### Results for crystals of space group P3m1: maximum zone-centre phonon frequency without LO shift, mean nearest-neighbour distance, elastic constant C12 and shear modulus

Calculations with PET-OMat-S in UPET give the maximum zone-centre phonon frequency without LO shift, mean nearest-neighbour distance, elastic constant C12 and shear modulus of 13 crystals of space group P3m1. The table collects the results.

```
crystal      max. phonon at Γ, no LO shift (cm⁻¹)  mean nearest-neighbour distance (Å)  C12 (GPa)  shear modulus (GPa)
InAu2PdSb                                     147                                2.787       67.0                 10.4
In4Sb3P                                       275                                2.762       30.2                 19.1
NiRhRu2                                       272                                2.584      155.1                117.9
Pt2Ir2SiGe                                    351                                2.477      179.5                 59.7
Al4Ni2Ru2Mo                                   358                                2.425      135.4                 16.7
Si6Ge7Pb2C                                    690                                2.379       45.3                 22.4
CoNiRuSi6                                     361                                2.338      118.1                 39.6
Ta3Si3Ge5C                                    526                                2.328       67.3                 16.9
ZrHfCN                                        682                                2.301      132.3                144.0
Ta3Nb5C8                                      658                                2.275      177.9                 95.8
ZrHfTaN3                                      531                                2.236      174.1                116.1
Ta2Mo4CN5                                     640                                2.184      202.9                196.3
ZnGeN2                                        736                                1.893       99.2                 80.0
```

On the whole, the elastic constant C12 is higher where the shear modulus is higher. This is a tendency, not a law. Compare ZrHfCN and Pt2Ir2SiGe. The shear modulus of ZrHfCN is higher, at 144.0 GPa against 59.7 GPa. Yet its elastic constant C12 is lower: 132.3 GPa against 179.5 GPa. Of the crystals listed, 4 contain tantalum. Their mean elastic constant C12 is 155.6 GPa. The mean for the remainder is 106.9 GPa. Of all entries, Ta2Mo4CN5 has the highest elastic constant C12 (202.9 GPa). At the other end stands In4Sb3P, with 30.2 GPa.

Calculations of this kind do not show whether all of these crystals can be made. Some of them exist only on paper.